**Comparing mean nearest-neighbour distance and band gap across crystals with the spinel structure**

For this part of the report we calculated the mean nearest-neighbour distance and band gap of 8 crystals with the spinel structure using PBEsol in CP2K 2026.2, and the results are collected in the table. We should keep in mind that PBEsol usually underestimates band gaps compared with measurements.

\begin{tabular}{lrr}
\hline
crystal & mean nearest-neighbour distance (Å) & band gap (eV) \\
\hline
CuRh2Se4 & 2.422 & 0.000 \\
CaTi2S4 & 2.508 & 0.000 \\
LiTi2O4 & 1.996 & 0.000 \\
MgRh2O4 & 2.037 & 0.974 \\
Mg2SnO4 & 2.031 & 1.913 \\
Na2MoO4 & 1.961 & 4.348 \\
Mg2TiO4 & 1.920 & 4.436 \\
Mg2SiO4 & 1.798 & 4.682 \\
\hline
\end{tabular}

CaTi2S4 comes out with the largest mean nearest-neighbour distance in the table, 2.508 Å, while Mg2SiO4 has the smallest, 1.798 Å. Most of the time, the crystals whose mean nearest-neighbour distance is larger are the ones whose band gap is smaller. MgRh2O4 and LiTi2O4 depart from this pattern. The mean nearest-neighbour distance is larger for MgRh2O4 (2.037 Å) than for LiTi2O4 (1.996 Å), yet the band gap of MgRh2O4, at 0.974 eV, is larger than the 0.000 eV found for LiTi2O4.